Minimum direct gap and mean nearest-neighbour distance of crystals that contain silicon

Below you'll find minimum direct gap and mean nearest-neighbour distance for 13 crystals that contain silicon. These are calculated values. I used CP2K with LDA. The mean atomic mass only depends on the formula. It isn't one of the calculated values.

```json
[
  {"crystal": "SiGe7 (Pmm2)", "minimum direct gap (eV)": 0.6, "mean nearest-neighbour distance (Å)": 2.3967, "mean atomic mass (u)": 67.1},
  {"crystal": "Si2GeSn (Pmm2)", "minimum direct gap (eV)": 0.4, "mean nearest-neighbour distance (Å)": 2.4227, "mean atomic mass (u)": 61.9},
  {"crystal": "SiGe3 (Pmn2_1)", "minimum direct gap (eV)": 0.2, "mean nearest-neighbour distance (Å)": 2.3721, "mean atomic mass (u)": 61.5},
  {"crystal": "ZnSiAs2 (I-42d)", "minimum direct gap (eV)": 1.1, "mean nearest-neighbour distance (Å)": 2.3694, "mean atomic mass (u)": 60.8},
  {"crystal": "Si3Sn (P-4m2)", "minimum direct gap (eV)": 0.5, "mean nearest-neighbour distance (Å)": 2.4096, "mean atomic mass (u)": 50.7},
  {"crystal": "Zn2SiGeP4 (Pc)", "minimum direct gap (eV)": 1.3, "mean nearest-neighbour distance (Å)": 2.2644, "mean atomic mass (u)": 44.4},
  {"crystal": "Si5Ge (I-4m2)", "minimum direct gap (eV)": 0.6, "mean nearest-neighbour distance (Å)": 2.3413, "mean atomic mass (u)": 35.5},
  {"crystal": "Si13Ge (Cm)", "minimum direct gap (eV)": 0.7, "mean nearest-neighbour distance (Å)": 2.3344, "mean atomic mass (u)": 31.3},
  {"crystal": "ZnSiN2 (R3m)", "minimum direct gap (eV)": 1.2, "mean nearest-neighbour distance (Å)": 1.7642, "mean atomic mass (u)": 30.4},
  {"crystal": "CaTiSiO5 (C2/c)", "minimum direct gap (eV)": 3.2, "mean nearest-neighbour distance (Å)": 1.7583, "mean atomic mass (u)": 24.5},
  {"crystal": "K2SiF6 (Fm-3m)", "minimum direct gap (eV)": 7.8, "mean nearest-neighbour distance (Å)": 1.9306, "mean atomic mass (u)": 24.5},
  {"crystal": "MgSiN2 (R3m)", "minimum direct gap (eV)": 1.8, "mean nearest-neighbour distance (Å)": 1.7724, "mean atomic mass (u)": 20.1},
  {"crystal": "Mg2SiO4 (I4/mmm)", "minimum direct gap (eV)": 4.3, "mean nearest-neighbour distance (Å)": 1.8017, "mean atomic mass (u)": 20.1}
]
```

Crystals with a higher mean atomic mass mostly have a larger mean nearest-neighbour distance as well. It's a tendency, not a rule. SiGe3 and Si3Sn go against this. SiGe3 has the higher mean atomic mass of the two (61.5 u against 50.7 u), but its mean nearest-neighbour distance is smaller: 2.3721 Å against 2.4096 Å.

ZnSiN2 does not follow the tendency either, compared with Mg2SiO4. Its mean atomic mass is higher, at 30.4 u against 20.1 u. Its mean nearest-neighbour distance is smaller, though, at 1.7642 Å against 1.8017 Å. Of all these crystals, Si2GeSn has the largest mean nearest-neighbour distance and CaTiSiO5 the smallest. The values are 2.4227 Å and 1.7583 Å.